For 6 crystals of space group P3m1 that contain hydrogen, minimum optical phonon frequency, maximum zone-centre phonon frequency without LO shift and lattice parameter c were calculated with MACE-MPA-0 using MACE. The results are given below.

```json
[
  {"crystal": "KErZnH6", "min. optical phonon at Γ (cm⁻¹)": -635.6, "max. phonon at Γ, no LO shift (cm⁻¹)": 1439, "c (Å)": 4.005},
  {"crystal": "KYMgH6", "min. optical phonon at Γ (cm⁻¹)": -700.0, "max. phonon at Γ, no LO shift (cm⁻¹)": 1313, "c (Å)": 3.943},
  {"crystal": "Sr4AlGa3Si4H4", "min. optical phonon at Γ (cm⁻¹)": 89.5, "max. phonon at Γ, no LO shift (cm⁻¹)": 1204, "c (Å)": 4.894},
  {"crystal": "CaGaSiH", "min. optical phonon at Γ (cm⁻¹)": 144.9, "max. phonon at Γ, no LO shift (cm⁻¹)": 1171, "c (Å)": 4.594},
  {"crystal": "BaGaSnH", "min. optical phonon at Γ (cm⁻¹)": 86.7, "max. phonon at Γ, no LO shift (cm⁻¹)": 1122, "c (Å)": 5.353},
  {"crystal": "GaSnPbH", "min. optical phonon at Γ (cm⁻¹)": -45.1, "max. phonon at Γ, no LO shift (cm⁻¹)": 1265, "c (Å)": 4.911}
]
```

Maximum zone-centre phonon frequency without LO shift and lattice parameter c tend to move in opposite directions here. Crystals with a higher maximum zone-centre phonon frequency without LO shift mostly show a smaller lattice parameter c. The tendency does not hold for GaSnPbH compared with CaGaSiH. With maximum zone-centre phonon frequency without LO shift values of 1265 cm⁻¹ and 1171 cm⁻¹, their lattice parameters c are 4.911 Å and 4.594 Å, so the lattice parameter c of GaSnPbH is larger.

Negative entries in the phonon frequency table denote imaginary frequencies. Where one appears, the structure is not stable in the form given.